This table collects calculated density and Debye temperature for 9 crystals of space group Cm, obtained with MACE-MPA-0+D3(BJ) in MACE 0.3.16.

```
crystal       density (g/cm³)  elastic Debye temperature (K)
Zr3Hf3SN6O2               8.4                         416.71
Ga2In4Sb3P3               5.3                         231.75
LaLu5ScAlO12              8.1                         357.84
Al6SbAs2P3                3.3                         407.10
ZnCdHgTe3                 6.4                         155.76
Li4Sn2S5O                 3.1                         284.12
In6SbAs2P3                5.2                         230.67
Ga6SbAs2P3                4.8                         333.72
MnCdSe2                   5.0                         163.07
```

The density and the Debye temperature appear unrelated across these crystals. For the 3 crystals that contain oxygen, the mean Debye temperature is 352.89 K, against 253.68 K for the rest. Along the series Al6SbAs2P3 407.10 K, Ga6SbAs2P3 333.72 K, In6SbAs2P3 230.67 K, each step down the group lowers the Debye temperature. Zr3Hf3SN6O2 has the highest Debye temperature in the set, 416.71 K, while ZnCdHgTe3 has the lowest Debye temperature, 155.76 K.

These results do not establish that every crystal listed can be synthesised. Some of the crystals are known only from calculations.